**Point defects in crystals that contain oxygen: gap between filled and empty levels and maximum atomic spin moment**

The table lists the gap between filled and empty levels and maximum atomic spin moment of 15 point defects in crystals that contain oxygen, calculated with r2SCAN in VASP.

| crystal | crystal structure | defect | gap between filled and empty levels (eV) | max. spin moment of an atom (μB) |
|---|---|---|---|---|
| LaNbSi2O8 | I-4m2 | Ga-doped, cell of 48 atoms | 0.00 | 0.047 |
| CaSnO3 | R-3 | Ga-doped, cell of 40 atoms | 0.00 | 0.107 |
| TiZnO3 | R-3 | Ga-doped, cell of 40 atoms | 0.00 | 0.137 |
| CdSnO3 | R-3 | Bi-doped, cell of 40 atoms | 0.00 | 0.140 |
| Ga2O3 | C2/m | Ca-doped, cell of 30 atoms | 0.00 | 0.181 |
| MgSiO3 | Cmcm | 8.33% Bi | 0.38 | 0.216 |
| SrSiO3 | C2/c | Ga-doped, cell of 30 atoms | 0.04 | 0.247 |
| Ca2SiO4 | I4/mmm | Sb-doped, cell of 35 atoms | 0.34 | 0.320 |
| Li2O | Pnma | 6.25% P | 0.94 | 0.329 |
| YAlO3 | Pnma | Sn-doped, cell of 40 atoms | 0.47 | 0.360 |
| NaNO3 | R-3c | N vacancy, cell of 29 atoms | 1.82 | 0.361 |
| MgZn2Cd3O6 | P3m1 | Cd vacancy (site 3 of 3), cell of 35 atoms | 0.00 | 0.440 |
| ZnCdO2 | Cm | 25% Cu | 0.14 | 0.644 |
| BaWO4 | I4_1/a | Cl-doped, cell of 24 atoms | 1.32 | 0.702 |
| LuVO4 | I4_1/a | close pair of Se dopants, cell of 24 atoms | 0.83 | 0.965 |

In most cases, a crystal with a larger maximum atomic spin moment also has a larger gap between filled and empty levels. Against this tendency, the Cd vacancy in MgZn2Cd3O6 has a larger maximum atomic spin moment than MgSiO3 with 8.33% Bi (0.440 μB against 0.216 μB) and still a smaller gap between filled and empty levels (0.00 eV against 0.38 eV). Although Sn-doped YAlO3 and the N vacancy in NaNO3 match closely in maximum atomic spin moment, at 0.360 μB and 0.361 μB, their gap between filled and empty levels is clearly different, 0.47 eV against 1.82 eV.